Point defects in crystals that contain hafnium: density of states near the Fermi level and maximum shift of a host atom

Below are density of states near the Fermi level and maximum shift of a host atom of 12 point defects in crystals that contain hafnium. All values were calculated with PBEsol using Quantum ESPRESSO.

<table>
<tr><th>crystal</th><th>crystal structure</th><th>defect</th><th>DOS within 0.4 eV of the Fermi level (states/eV per atom)</th><th>max. shift of a host atom (Å)</th></tr>
<tr><td>Hf9W4S</td><td>P6_3/mmc</td><td>S interstitial, cell of 29 atoms</td><td>0.79</td><td>0.16</td></tr>
<tr><td>CaHfZnIr</td><td>F-43m</td><td>Ir-on-Zn antisite, cell of 32 atoms</td><td>0.54</td><td>0.10</td></tr>
<tr><td>Zr2Hf2CN2</td><td>R3m</td><td>Hf vacancy (6-fold site), cell of 27 atoms</td><td>0.46</td><td>0.11</td></tr>
<tr><td>Zr2Hf2C3</td><td>R3m</td><td>C vacancy (site 2 of 3), cell of 27 atoms</td><td>0.44</td><td>0.08</td></tr>
<tr><td>HfTi2CN2</td><td>Cm</td><td>C vacancy, −1.5% biaxial strain in the (11-20) plane, cell of 23 atoms</td><td>0.35</td><td>0.09</td></tr>
<tr><td>ZrHfN2</td><td>P4/mmm</td><td>N vacancy (next to 2 Hf and 4 Zr), cell of 31 atoms</td><td>0.34</td><td>0.06</td></tr>
<tr><td>Zr2Hf3N5</td><td>C2/m</td><td>Hf-on-Zr antisite, cell of 30 atoms</td><td>0.31</td><td>0.04</td></tr>
<tr><td>ZrHfC2</td><td>Pmmn</td><td>Zr vacancy, cell of 31 atoms</td><td>0.26</td><td>0.10</td></tr>
<tr><td>HfNbCN</td><td>R3m</td><td>Nb vacancy, cell of 27 atoms</td><td>0.25</td><td>0.12</td></tr>
<tr><td>HfTaC2</td><td>R-3m</td><td>Ta vacancy, cell of 27 atoms</td><td>0.24</td><td>0.10</td></tr>
<tr><td>Zr2Hf2C3N</td><td>R-3m</td><td>N interstitial, cell of 33 atoms</td><td>0.17</td><td>0.17</td></tr>
<tr><td>HfB2</td><td>P6/mmm</td><td>Hf vacancy, cell of 23 atoms</td><td>0.16</td><td>0.01</td></tr>
</table>

The density of states near the Fermi level ranges from 0.16 states/eV per atom for the Hf vacancy in HfB2 to 0.79 states/eV per atom for the S interstitial in Hf9W4S. No clear relation between maximum shift of a host atom and density of states near the Fermi level appears in this table.